The table lists the density of states near the Fermi level, mean nearest-neighbour distance and formation energy of 12 crystals that contain tungsten, calculated with PBE+D3(BJ) in the unnamed plane-wave code. The column for mean atomic mass followed from the composition alone and did not depend on the calculations.

```
crystal   structure  mean atomic mass (u)  DOS within 0.2 eV of the Fermi level (states/eV per atom)  mean nearest-neighbour distance (Å)  formation energy (eV/atom)
RuWO4         P-6m2                 58.15                                                      0.625                                2.041                      -1.112
NaTiWO4        P3m1                 45.53                                                      0.431                                2.069                      -2.105
VWS4          P-6m2                 60.50                                                      0.306                                2.374                      -0.983
NbWS4            Pm                 67.50                                                      0.441                                2.418                      -1.066
TaWS4         P-6m2                 82.17                                                      0.386                                2.436                      -1.058
WSe3      ReO3 type                105.19                                                      0.695                                2.451                       0.301
NbWTeS3        P3m1                 83.42                                                      0.696                                2.501                      -0.809
TaWSe3S        P3m1                105.63                                                      0.443                                2.520                      -0.777
ReWTe2S2      P-6m2                114.89                                                      0.334                                2.557                      -0.194
TaWTe2S2      P-6m2                114.02                                                      0.612                                2.601                      -0.621
NbWTe2S2      P-6m2                 99.34                                                      0.681                                2.601                      -0.623
ZrWTe2S2      P-6m2                 99.06                                                      0.549                                2.650                      -0.792
```

Of the crystals listed, ZrWTe2S2 had the largest mean nearest-neighbour distance (2.650 Å) and RuWO4 the smallest (2.041 Å). Crystals with a higher mean atomic mass mostly showed a larger mean nearest-neighbour distance as well. The comparison of TaWSe3S with ZrWTe2S2 ran counter to this: a mean atomic mass of 105.63 u against 99.06 u came with a mean nearest-neighbour distance of 2.520 Å against 2.650 Å, so the mean nearest-neighbour distance of TaWSe3S was smaller.

Calculations of this kind did not establish whether all of these crystals can be made, and some exist only on paper.